Calculations with PBEsol, carried out in VASP, provide the density and volume per atom of the 10 crystals of space group Pm that contain silicon listed in the table below. Whereas the other quantities were calculated, the mean atomic mass is fixed by the chemical formula.

| crystal | density (g/cm³) | volume per atom (Å³) | mean atomic mass (u) |
|---|---|---|---|
| Si9GeC2 | 2.970 | 16.28 | 29.12 |
| TiSi5SnC5 | 3.764 | 13.49 | 30.59 |
| HfSiGeN4 | 6.271 | 12.68 | 47.89 |
| Ti4Ni4Si3Ge | 6.214 | 12.98 | 48.59 |
| NiPdSi2 | 6.948 | 13.22 | 55.32 |
| Ti5Pt3Si8 | 7.505 | 14.51 | 65.58 |
| Ni3Pd3Si2Ge | 9.046 | 12.73 | 69.35 |
| Zr2PdPtSi4 | 8.021 | 15.43 | 74.54 |
| Pd5Pt3Si8 | 9.487 | 14.68 | 83.88 |
| Ni3Pt3Si2Ge | 12.638 | 13.00 | 98.90 |

The largest volume per atom in the table belongs to Si9GeC2, at 16.28 Å³, while the smallest is that of HfSiGeN4, at 12.68 Å³. The density does not appear to follow the volume per atom in any consistent way across this set of crystals.

The relation used throughout is that density equals mean atomic mass over volume per atom. Expressed in u and Å³, this ratio is converted to g/cm³ by a factor of 1.6605. In volume per atom, Ti4Ni4Si3Ge and Ni3Pt3Si2Ge are almost equal, at 12.98 Å³ and 13.00 Å³. In density, by contrast, they differ distinctly, at 6.214 g/cm³ and 12.638 g/cm³. Calculations of this kind do not establish whether all of these crystals can be synthesised, and some of them exist only on paper.